Crystals that contain aluminium: maximum zone-centre phonon frequency without LO shift, mean nearest-neighbour distance and minimum optical phonon frequency

Here are the calculated maximum zone-centre phonon frequency without LO shift, mean nearest-neighbour distance and minimum optical phonon frequency of 7 crystals that contain aluminium. Method: r2SCAN+rVV10, run in VASP. The mean atomic mass is not a calculated result. It follows from the formula.

| crystal | structure | max. phonon at Γ, no LO shift (cm⁻¹) | mean nearest-neighbour distance (Å) | mean atomic mass (u) | min. optical phonon at Γ (cm⁻¹) |
|---|---|---|---|---|---|
| AlBPN | P-6m2 | 1041.4 | 1.819 | 20.69 | 100.62 |
| AlGeTe3 | P-31m | 293.5 | 2.593 | 96.48 | 54.32 |
| AlS | R-3m | 502.0 | 2.310 | 29.52 | 92.28 |
| AlPbTe3 | P-31m | 248.8 | 2.835 | 123.40 | -37.68 |
| AlP | wurtzite | 441.9 | 2.364 | 28.98 | 109.39 |
| AlSb | wurtzite | 326.7 | 2.668 | 74.37 | 48.49 |
| AlOs2Mo | Heusler | 325.5 | 2.646 | 125.85 | 179.99 |

Crystals with a larger mean nearest-neighbour distance mostly have a lower maximum zone-centre phonon frequency without LO shift. AlSb is an exception. Its mean nearest-neighbour distance is larger than that of AlGeTe3 (2.668 Å against 2.593 Å), but its maximum zone-centre phonon frequency without LO shift is higher (326.7 cm⁻¹ against 293.5 cm⁻¹). The mean nearest-neighbour distance is largest for AlPbTe3, with 2.835 Å, and smallest for AlBPN, with 1.819 Å.

In the table, a negative frequency stands for an imaginary one. An imaginary frequency means that the structure is not stable in this form.